For 10 elemental crystals, the table gives the density and volume per atom as calculated in VASP at the LDA level. Expect LDA to give slightly smaller volumes than measured and, as a result, slightly higher densities.

```
crystal  structure  density (g/cm³)  volume per atom (Å³)
Ta          I4/mmm            17.06                17.616
Ta             hcp            16.92                17.760
Ta             fcc            16.84                17.844
Mo          I4/mmm            10.32                15.435
Ce            Cmcm            10.21                22.780
Co            Cmcm             9.40                10.412
In             bcc             7.67                24.862
S             Pbam             2.81                18.968
Si             R-3             2.65                17.588
Al            Cmcm             2.63                17.038
```

The volume per atom is largest for In, at 24.862 Å³, and smallest for Co, at 10.412 Å³. Sorting the rows by volume per atom leaves the density without any recognisable pattern. To get the density, divide the mean atomic mass in u by the volume per atom in Å³ and multiply by 1.6605. The result is in g/cm³.